## Calculated mean nearest-neighbour distance and minimum optical phonon frequency of crystals of four elements

The table below collects the calculated mean nearest-neighbour distance and minimum optical phonon frequency of 10 crystals of four elements, obtained with MACE-MPA-0 in MACE. As for the mean atomic mass, it follows from the formula and involves no calculation.

| crystal | mean atomic mass (u) | mean nearest-neighbour distance (Å) | min. optical phonon at Γ (cm⁻¹) |
|---|---|---|---|
| AlB4PN4 (R3m) | 15.72 | 1.6088 | 138.58 |
| LiScPb2O6 (P-31m) | 56.23 | 2.1040 | 45.06 |
| LiYSeO (P3m1) | 47.70 | 2.1854 | 74.12 |
| Ga3In3As4N2 (Pm) | 73.44 | 2.2732 | 46.71 |
| ZrTaCo4Si4 (C2/m) | 62.02 | 2.3313 | 56.16 |
| MgAgHBr2 (Pmmm) | 58.60 | 2.4755 | -39.28 |
| VW2Si5Ge (Cm) | 70.19 | 2.5778 | 115.54 |
| TiAl2RuW (I4mm) | 77.35 | 2.6450 | 113.89 |
| AlIn2AuSb4 (P-4m2) | 117.58 | 2.7339 | 33.63 |
| CuAuSnBi (P3m1) | 147.05 | 2.7343 | 64.67 |

The mean nearest-neighbour distance ranges from 1.6088 Å for AlB4PN4 to 2.7343 Å for CuAuSnBi. A larger mean nearest-neighbour distance is, for the most part, accompanied by a higher mean atomic mass. One exception is MgAgHBr2: its mean nearest-neighbour distance is larger than that of Ga3In3As4N2 (2.4755 Å against 2.2732 Å), yet its mean atomic mass, 58.60 u, is lower than that of Ga3In3As4N2, 73.44 u. Where the table lists a negative phonon frequency, the frequency is in fact imaginary, which shows that the structure cannot be stable in this form.